# Computed values of surface energy and work function for films that contain germanium

We start with 13 films that contain germanium. Their surface energy and work function were calculated with r2SCAN in GPAW, and the table shows the results.

| crystal | crystal structure | film | surface energy (J/m²) | work function (eV) |
|---|---|---|---|---|
| Li2CdGe(110) | Heusler | 9.0 Å | 0.466 | 3.5 |
| LiPd2Ge(110) | Heusler | 4.2 Å | 0.860 | 4.0 |
| SrAlGe(11-20) | P-6m2 | 8.6 Å | 0.866 | 3.8 |
| PtGe2(001) | Pnnm | 7.3 Å | 1.137 | 4.7 |
| TiNiGe2(010) | Pmn2_1 | 11.5 Å | 1.160 | 4.1 |
| Mg2Ge(311) | antifluorite | 13.4 Å | 1.299 | 3.9 |
| TiGe2(010) | Fddd | 10.7 Å | 1.345 | 4.7 |
| HfNiGe2(100) | Pmn2_1 | 5.8 Å | 1.379 | 4.2 |
| MoSiGe(010) | Fdd2 | 11.0 Å | 1.501 | 4.3 |
| PtRuSiGe(001) | P2_1 | 4.9 Å | 1.562 | 4.5 |
| PtIrGe2(100) | Pmn2_1 | 7.4 Å | 1.650 | 4.8 |
| Ge3C2(110) | Imm2 | 4.9 Å | 1.780 | 4.7 |
| WGe2(100) | I4/mmm | 8.3 Å | 2.058 | 4.9 |

As a rule, though not without exceptions, the crystals whose surface energy is higher also have a larger work function. Look at HfNiGe2(100) and PtGe2(001) to see that the rule is not strict: HfNiGe2(100) has a higher surface energy (1.379 J/m² against 1.137 J/m²), but a smaller work function (4.2 eV against 4.7 eV).